### Table of minimum direct gaps for crystals that contain selenium

Minimum direct gaps of 13 crystals that contain selenium, from RPBE calculations in Quantum ESPRESSO. Geometries come from a relaxation with PBEsol. Mean atomic mass follows from the formula, not from the calculations.

| crystal | structure | minimum direct gap (eV) | mean atomic mass (u) |
|---|---|---|---|
| Mg3Te2Se | P3m1 | 2.1 | 67.8 |
| NbCu3Se4 | P-43m | 1.8 | 74.9 |
| FePdAs2Se2 | P2_1 | 0.5 | 78.3 |
| Zn3SeS2 | P3m1 | 1.7 | 56.5 |
| Zn2SeS | Cm | 1.9 | 60.4 |
| Zn3HgSeS3 | P3m1 | 1.0 | 71.5 |
| PbSe | rock salt | 0.3 | 143.1 |
| ZnSe | P6_3mc | 1.5 | 72.2 |
| Mg2Hg3Se5 | Imm2 | 0.4 | 104.5 |
| Cd3Te2Se | P3m1 | 0.5 | 111.9 |
| VCu3Se4 | P-43m | 1.2 | 69.7 |
| Zn3CdSe4 | P-43m | 1.2 | 78.1 |
| WSe3 | P4/mbm | 0.7 | 105.2 |

Minimum direct gap is largest for Mg3Te2Se (2.1 eV) and smallest for PbSe (0.3 eV). Mostly, a crystal with a larger minimum direct gap has a lower mean atomic mass. NbCu3Se4 and VCu3Se4 go against this. NbCu3Se4 has the larger minimum direct gap (1.8 eV against 1.2 eV) but a higher mean atomic mass (74.9 u against 69.7 u). Mg3Te2Se and Zn3SeS2 are a further exception: Mg3Te2Se has the larger minimum direct gap (2.1 eV against 1.7 eV), yet its mean atomic mass is higher (67.8 u against 56.5 u).